Listed: 7 single layers that contain iodine, with their band gap and electron affinity from LAK calculations in VASP 6.6.1. The geometries used here come from a relaxation with PBE.

```
crystal    band gap (eV)  electron affinity (eV)
InAgI2             2.502                     3.2
YI3                3.647                     3.3
MgSnI6             1.555                     5.1
BiI3               3.019                     3.8
SbI3               2.506                     3.8
AsI3               2.500                     3.9
MgSnI4Br2          1.811                     5.1
```

Of all entries, YI3 has the largest band gap and MgSnI6 the smallest: 3.647 eV and 1.555 eV. The band gap tends to be smaller where the electron affinity is larger. Counterexample: BiI3 and InAgI2. Electron affinity: 3.8 eV and 3.2 eV. Band gap: 3.019 eV and 2.502 eV. So BiI3 has the larger electron affinity and yet the larger band gap.